Crystals with the rock-salt structure: maximum zone-centre phonon frequency without LO shift, transverse speed of sound, elastic constant C44 and lattice parameter a

Listed below are the maximum zone-centre phonon frequency without LO shift, transverse speed of sound, elastic constant C44 and lattice parameter a of 7 crystals with the rock-salt structure. The numbers come from calculations with PET-OMat-S as the method and UPET 0.3.1 as the code.

| crystal | max. phonon at Γ, no LO shift (cm⁻¹) | transverse speed of sound (km/s) | C44 (GPa) | a (Å) |
|---|---|---|---|---|
| BaTe | 87 | 1.801 | 10.8 | 7.0907 |
| LaS | 251 | 2.349 | 14.5 | 5.8785 |
| ScS | 304 | 3.332 | 21.0 | 5.2215 |
| LaO | 310 | 2.569 | 34.0 | 5.1614 |
| CoO | 281 | 3.308 | 66.9 | 4.2894 |
| NbC | 476 | 4.434 | 114.0 | 4.5046 |
| TaC | 518 | 3.537 | 139.1 | 4.4777 |

The elastic constant C44 spans from 10.8 GPa for BaTe to 139.1 GPa for TaC. The elastic constant C44 and the maximum zone-centre phonon frequency without LO shift move mostly in the same direction: a higher elastic constant C44 usually goes with a higher maximum zone-centre phonon frequency without LO shift. CoO and ScS go against this tendency: CoO has the higher elastic constant C44 (66.9 GPa against 21.0 GPa), yet its maximum zone-centre phonon frequency without LO shift is lower, 281 cm⁻¹ against 304 cm⁻¹.